### Crystals that contain sulfur: calculated mean nearest-neighbour distance, band gap and density

This table holds the mean nearest-neighbour distance, band gap and density that I calculated for 17 crystals that contain sulfur. The calculations were done with PBE in Quantum ESPRESSO.

```
crystal             mean nearest-neighbour distance (Å)  band gap (eV)  density (g/cm³)
Pb4Te2SeS (Pmm2)                                 3.0863          0.462             7.76
HgPb2TeS2 (I4mm)                                 2.8186          0.000             7.50
Ta3SnS6 (P6_3/mcm)                               2.5218          0.000             6.61
V2CuAuS4 (P-6m2)                                 2.2873          0.000             6.11
Zr2CS (P6_3/mmc)                                 2.4174          0.000             6.07
YPbPS (P4/mmm)                                   2.9045          0.000             6.05
InCuSeS (R3m)                                    2.4427          0.000             5.13
Cd6Te2SeS3 (P31m)                                2.6330          0.262             5.10
Y2SO2 (P-3m1)                                    2.3946          3.010             4.84
TiFeS2 (P-3m1)                                   2.4334          0.000             4.80
GaS (rock salt)                                  2.6354          0.000             4.62
Zn4TeS3 (P-43m)                                  2.4174          1.209             4.51
Sr2SnS4 (Ama2)                                   2.5677          2.436             3.61
BaCaS2 (P4/mmm)                                  3.0665          2.219             3.46
Ca2Ti2SO5 (Amm2)                                 2.0057          1.933             3.34
Rb2Al2SO3 (R-3m)                                 2.2277          3.091             3.09
Li2SO4 (P2_1/c)                                  1.6245          6.075             2.13
```

In most cases a higher density goes along with a smaller band gap. An exception is Pb4Te2SeS: its density (7.76 g/cm³) is higher than that of InCuSeS (5.13 g/cm³), yet its band gap (0.462 eV) is larger than that of InCuSeS (0.000 eV).

Of all the crystals, Pb4Te2SeS has the highest density, at 7.76 g/cm³, and Li2SO4 has the lowest, at 2.13 g/cm³. Y2SO2 and TiFeS2 have nearly the same density (4.84 g/cm³ and 4.80 g/cm³), but clearly different band gaps: 3.010 eV and 0.000 eV. As is usual for PBE, the calculated band gaps are expected to be smaller than measured ones.